I calculated the minimum direct gaps for 12 crystals that contain gallium with PBE0, using PySCF, and put the results in the table below. The crystal structures were relaxed beforehand with a different method, PBE. The mean atomic mass column comes straight from the formula, not from the calculations.

<table>
<tr><th>crystal</th><th>mean atomic mass (u)</th><th>minimum direct gap (eV)</th></tr>
<tr><td>YAl2GaN4 (Cmmm)</td><td>33.58</td><td>3.90</td></tr>
<tr><td>ScGaCu2O4 (P-3m1)</td><td>38.22</td><td>3.90</td></tr>
<tr><td>GaP (wurtzite)</td><td>50.35</td><td>2.74</td></tr>
<tr><td>Ga3InN4 (P-43m)</td><td>47.50</td><td>2.56</td></tr>
<tr><td>GaAlAs2 (P3m1)</td><td>61.64</td><td>1.97</td></tr>
<tr><td>GaB3P4 (P-43m)</td><td>28.26</td><td>1.96</td></tr>
<tr><td>Ga4As3P (I-42m)</td><td>66.83</td><td>1.82</td></tr>
<tr><td>GaInN2 (P-4m2)</td><td>53.14</td><td>1.77</td></tr>
<tr><td>AlGaSbAs (P3m1)</td><td>73.35</td><td>1.32</td></tr>
<tr><td>YGaSb2 (P3m1)</td><td>100.54</td><td>1.31</td></tr>
<tr><td>GaAlSb2 (P3m1)</td><td>85.06</td><td>1.26</td></tr>
<tr><td>Ga2SbP (P-4m2)</td><td>73.05</td><td>1.26</td></tr>
</table>

There is a general tendency for the mean atomic mass to be lower where the minimum direct gap is larger, with some exceptions. GaP doesn't fit that tendency. Its minimum direct gap is larger than that of GaB3P4 (2.74 eV against 1.96 eV), yet its mean atomic mass is higher (50.35 u against 28.26 u).

GaAlAs2 and GaB3P4 are practically tied on minimum direct gap (1.97 eV vs. 1.96 eV), while the mean atomic mass differs clearly (61.64 u vs. 28.26 u). The 4 crystals that contain antimony have a mean minimum direct gap of 1.29 eV. The rest come to 2.58 eV.

Whether each of these crystals can actually be made isn't something these calculations reveal, and some of them exist only on paper.